## Point defects in crystals that contain aluminium: density of states near the Fermi level, defect formation energy, maximum shift of a host atom and outward shift of the neighbours

VASP was used to calculate the density of states near the Fermi level, defect formation energy, maximum shift of a host atom and outward shift of the neighbours of 8 point defects in crystals that contain aluminium with PBEsol, and the results were entered in the table.

| crystal | crystal structure | defect | DOS within 0.4 eV of the Fermi level (states/eV per atom) | defect formation energy (eV) | max. shift of a host atom (Å) | mean outward shift of neighbours (Å) |
|---|---|---|---|---|---|---|
| Al6CoPt3 | P3m1 | Al vacancy (site 1 of 6), cell of 29 atoms | 0.43 | 3.1 | 0.12 | -0.03 |
| Al2NiRu | P4/mmm | Ni-on-Al antisite, cell of 32 atoms | 0.46 | 1.7 | 0.08 | -0.01 |
| ZrAl3 | I4/mmm | Zr-on-Al antisite (site 2 of 3), cell of 32 atoms | 0.32 | 0.2 | 0.06 | 0.03 |
| NbAl2Ru3 | Cmmm | Nb-on-Ru antisite (14-fold site), cell of 24 atoms | 0.38 | 1.5 | 0.20 | 0.03 |
| Al6Cu2Ru | P-3m1 | Al-on-Cu antisite, cell of 36 atoms | 0.35 | 0.8 | 0.23 | 0.14 |
| AlB2As2P | P3m1 | Al vacancy (site 2 of 2), cell of 47 atoms | 0.10 | -0.6 | 0.41 | -0.35 |
| Al2PtRh | P4/mmm | Al-on-Pt antisite, −2.25% biaxial strain in the (001) plane, cell of 32 atoms | 0.42 | 1.6 | 0.20 | 0.07 |
| Al3Cu2Ir | Cmmm | Cu-on-Al antisite (8-fold site), cell of 24 atoms | 0.25 | 0.7 | 0.05 | 0.02 |

No clear relation between the density of states near the Fermi level and the outward shift of the neighbours appeared in this table. The outward shift of the neighbours ranged from -0.35 Å for the Al vacancy in AlB2As2P to 0.14 Å for the Al-on-Cu antisite in Al6Cu2Ru. Defect energies were calculated for neutral defects, with atoms exchanged with the pure elements.